**Worked example: density, maximum zone-centre phonon frequency without LO shift and minimum optical phonon frequency of crystals of space group R-3m**

The density, maximum zone-centre phonon frequency without LO shift and minimum optical phonon frequency of 6 crystals of space group R-3m were calculated with PET-OMAD-S in UPET, and the results are collected in the following table.

| crystal | density (g/cm³) | max. phonon at Γ, no LO shift (cm⁻¹) | min. optical phonon at Γ (cm⁻¹) |
|---|---|---|---|
| ZrTaV2N4 | 9.124 | 587.7 | -210 |
| SrHg4S5 | 8.143 | 252.2 | -127 |
| Zn2TeSe | 6.849 | 150.2 | 18 |
| RbLuSe2 | 6.050 | 166.0 | 73 |
| Y2ScAlN4 | 5.304 | 653.3 | 102 |
| LiYS2 | 3.390 | 303.7 | 161 |

The maximum zone-centre phonon frequency without LO shift is highest for Y2ScAlN4, at 653.3 cm⁻¹, and lowest for Zn2TeSe, at 150.2 cm⁻¹. If we compare the maximum zone-centre phonon frequency without LO shift with the minimum optical phonon frequency, no clear pattern emerges from these crystals. When a phonon frequency in the table carries a minus sign, the mode is in fact imaginary. Such a mode indicates that the structure is unstable in the form considered here, and the entry should be read with that in mind.